### Table of density, mean nearest-neighbour distance and band gap for crystals with the rock-salt structure

For 17 crystals with the rock-salt structure, the density, mean nearest-neighbour distance and band gap were calculated with SCAN, using GPAW, and are collected in the following table. The column with the mean atomic mass is given by the formula alone and is not a calculated result.

```
crystal,density (g/cm³),mean nearest-neighbour distance (Å),mean atomic mass (u),band gap (eV)
YBi,8.0,3.1391,149,0.000
RbI,3.5,3.6798,106,4.399
HfC,12.8,2.3116,95,0.000
AgBr,6.5,2.8897,94,1.166
CsCl,3.3,3.4774,84,5.460
MgSn,4.6,2.9544,72,0.000
RbCl,2.8,3.2845,60,5.526
NbN,8.3,2.1991,53,0.000
SrO,5.0,2.5800,52,3.803
ZrC,6.6,2.3495,52,0.000
ScS,3.6,2.6039,39,0.000
CaS,2.6,2.8449,36,2.824
TiC,4.9,2.1626,30,0.000
ScN,4.3,2.2461,29,0.378
VH,5.7,1.9626,26,0.000
MgO,3.6,2.1015,20,5.691
LiH,0.8,2.0088,4,3.595
```

Where the mean atomic mass is higher, the mean nearest-neighbour distance is mostly larger too. This does not hold for HfC and RbCl. The mean atomic mass of HfC is higher (95 u against 60 u), but its mean nearest-neighbour distance is smaller, at 2.3116 Å against 3.2845 Å.

Another case of this kind is given by NbN and CaS. The mean atomic mass of NbN is higher, at 53 u against 36 u, but the mean nearest-neighbour distance of NbN is smaller, with 2.1991 Å compared with 2.8449 Å for CaS. When one element is exchanged for heavier members of the same group, as in TiC 2.1626 Å, ZrC 2.3495 Å, HfC 2.3116 Å, the mean nearest-neighbour distance does not rise or fall throughout.